## Density of states near the Fermi level and work function computed for films that contain ruthenium

The table lists the density of states near the Fermi level and work function of 7 films that contain ruthenium, calculated with LDA in VASP. All structures had been relaxed beforehand with PBE.

```
crystal           crystal structure                     film  DOS within 0.2 eV of the Fermi level (states/eV per atom)  work function (eV)
Al4CuRu(100)                   I422                   12.0 Å                                                      0.515               4.329
RuMoN2(100)                    Pnnm                    4.9 Å                                                      0.721               5.224
Fe2NiRu(110)                 P4/mmm                    8.4 Å                                                      1.743               5.091
Fe5Ni7Ru2(001)                    –   9 Å, Ru at the surface                                                      1.548               4.837
IrRu(110)                    P4/mmm                    3.8 Å                                                      1.895               5.625
TiRu(110)                 CsCl type                   13.1 Å                                                      0.652               4.699
Fe4Ni3Ru2(10-10)                  –  10 Å, Ru at the surface                                                      1.562               5.115
```

The work function is largest for IrRu(110), at 5.625 eV, and smallest for Al4CuRu(100), at 4.329 eV. Compared pair by pair, the crystal whose density of states near the Fermi level is higher usually has the larger work function too. The tendency does not hold for Fe2NiRu(110) and RuMoN2(100). Although Fe2NiRu(110) has a higher density of states near the Fermi level (1.743 states/eV per atom against 0.721 states/eV per atom), its work function of 5.091 eV is smaller than the 5.224 eV of RuMoN2(100).